The table lists 10 crystals of space group P6/mmm that contain boron. For each, it gives the phonon-limited resistivity at 300 K, electron–phonon coupling constant, Young's modulus and mean nearest-neighbour distance. All values were calculated with PBEsol in the unnamed plane-wave code.

```
crystal  resistivity from phonons at 300 K (μΩ cm)  electron–phonon coupling λ  Young's modulus (GPa)  mean nearest-neighbour distance (Å)
HfB2                                           4.8                        0.12                    571                                 2.04
ZrB2                                           4.8                        0.11                    551                                 2.06
MgB2                                           5.9                        0.61                    283                                 2.01
TiB2                                           6.4                        0.11                    604                                 1.95
VB2                                            7.6                        0.31                    599                                 1.91
CaPt6B2                                        7.6                        0.20                    122                                 2.23
YPt6B2                                         8.3                        0.23                    149                                 2.23
NbB2                                           8.6                        0.69                    529                                 2.00
TaB2                                           9.5                        0.86                    522                                 2.00
LuB2                                           9.5                        0.36                    419                                 2.10
```

A higher Young's modulus mostly goes with a smaller mean nearest-neighbour distance. The link is not strict. An exception is HfB2 compared with TaB2. Its Young's modulus is higher: 571 GPa versus 522 GPa. Its mean nearest-neighbour distance is larger: 2.04 Å versus 2.00 Å. ZrB2 and MgB2 likewise go against the tendency. The Young's modulus of ZrB2 is 551 GPa, and that of MgB2 is 283 GPa. The higher Young's modulus belongs to ZrB2. Even so, ZrB2 has the larger mean nearest-neighbour distance. Its value is 2.06 Å, compared with 2.01 Å for MgB2.